The table lists the formation energy and volume per atom of 7 crystals that contain oxygen. All values come from calculations with SevenNet-l3i5+D3(BJ) in SevenNet 0.13.0.

| crystal | structure | formation energy (eV/atom) | volume per atom (Å³) |
|---|---|---|---|
| SrHfO3 | I4/mcm | -3.488 | 13.7 |
| BaSrZr2O6 | P4/mmm | -3.296 | 14.8 |
| ZrSiO4 | F-43m | -2.923 | 23.9 |
| LaAl2BiO6 | P4/nbm | -2.804 | 10.8 |
| ZrSi3O8 | Cmmm | -2.705 | 9.2 |
| Al3InP2O10 | P1 | -2.501 | 10.4 |
| H2O | Cmc2_1 | -1.065 | 9.6 |

The formation energy and the volume per atom mostly run in opposite directions: a higher formation energy usually comes with a smaller volume per atom. One exception involves ZrSiO4 and SrHfO3. The formation energy of ZrSiO4 (-2.923 eV/atom) exceeds that of SrHfO3 (-3.488 eV/atom), while its volume per atom (23.9 Å³) is larger than that of SrHfO3 (13.7 Å³).